# Films that contain titanium, density of states near the Fermi level and work function from calculation

For 14 films that contain titanium, density of states near the Fermi level and work function were computed at the optB88-vdW level using CP2K and are summarized in the table. Crystal structures were relaxed beforehand with PBEsol.

| crystal | crystal structure | film | DOS within 0.2 eV of the Fermi level (states/eV per atom) | work function (eV) |
|---|---|---|---|---|
| TiTaC(11-20) | P3m1 | 7.6 Å | 0.763 | 3.58 |
| TiAl4Mo(001) | C2/m | 18.1 Å | 0.478 | 4.44 |
| TiGe2(100) | Fddd | 5.0 Å | 0.734 | 4.18 |
| Sc2TiNbGa4(110) | – | 8 Å, Ti at the surface | 0.948 | 3.87 |
| TiSiGe(110) | F222 | 8.4 Å | 0.551 | 4.03 |
| TiTa2C3(100) | C2/m | 19.8 Å | 0.332 | 4.01 |
| HfTiNb2C4(010) | C2/m | 7.9 Å | 0.331 | 3.98 |
| TiWSi4(110) | F222 | 8.1 Å | 0.500 | 4.49 |
| TiVSi4(010) | Amm2 | 6.9 Å | 0.529 | 4.80 |
| TiTaSi4(110) | F222 | 8.3 Å | 0.538 | 4.44 |
| TiSe(10-10) | NiAs type | 11.6 Å | 0.954 | 4.14 |
| TiNb2CN2(010) | Imm2 | 8.7 Å | 0.470 | 3.35 |
| Ti4CuAg(110) | P4/mmm | 8.2 Å | 1.444 | 4.08 |
| Ti3CN2(010) | Immm | 8.5 Å | 0.316 | 3.48 |

Within this table, density of states near the Fermi level does not follow work function in any evident way.